**The minimum direct gap and density of crystals that contain magnesium from calculation**

We calculated the minimum direct gap and density of 7 crystals that contain magnesium with r2SCAN in VASP. The table collects the results.

```
crystal                    minimum direct gap (eV)  density (g/cm³)
Mg4Te3Se (I-42m)                               2.9            3.665
MgSiO3 (Cmcm)                                  6.0            4.114
Mg2Zn2Te3Se (Fmm2)                             2.0            4.541
MgSnO3 (cubic perovskite)                      2.9            5.023
MgZn3Te4 (Amm2)                                1.8            5.086
Mg2Cd4Se3S3 (P-3m1)                            0.7            5.538
MgHgTeSe (P3m1)                                0.3            5.699
```

- The crystals with a larger minimum direct gap mostly have a lower density.
- One exception is MgSiO3, whose minimum direct gap (6.0 eV) is larger than that of Mg4Te3Se (2.9 eV) while its density (4.114 g/cm³) is higher than that of Mg4Te3Se (3.665 g/cm³).
- Averaged over the 4 crystals that contain selenium, the minimum direct gap is 1.5 eV. The remaining crystals average 3.6 eV.
- MgSiO3 has the largest minimum direct gap in the table (6.0 eV), and MgHgTeSe has the smallest minimum direct gap (0.3 eV).